Table of mean nearest-neighbour distance, lattice parameter c and band gap for crystals of space group C2/m that contain sulfur

This table covers mean nearest-neighbour distance, lattice parameter c and band gap for 6 crystals of space group C2/m that contain sulfur. The numbers come from calculations. They were run in SIESTA with AM05. One column is not computed: the mean atomic mass. It is taken from the formula.

| crystal | mean nearest-neighbour distance (Å) | c (Å) | band gap (eV) | mean atomic mass (u) |
|---|---|---|---|---|
| Zn4Te2SeS | 2.6154 | 6.55 | 0.0 | 78.5 |
| TlBiSeS | 2.9629 | 7.27 | 0.3 | 131.1 |
| Pb4Te2SeS | 3.0727 | 7.67 | 0.6 | 149.4 |
| Sn4Te2SeS | 2.9955 | 7.50 | 0.0 | 105.1 |
| Rb2GeS3 | 2.5997 | 9.84 | 2.1 | 56.6 |
| Ge4Te2SeS | 2.8041 | 7.02 | 0.2 | 82.1 |

The lattice parameter c tends to follow the band gap. Crystals whose band gap is larger mostly have a lattice parameter c that is larger. Not every pair fits. Ge4Te2SeS has the larger band gap, 0.2 eV compared with 0.0 eV for Sn4Te2SeS. Its lattice parameter c, 7.02 Å, is smaller than the 7.50 Å of Sn4Te2SeS.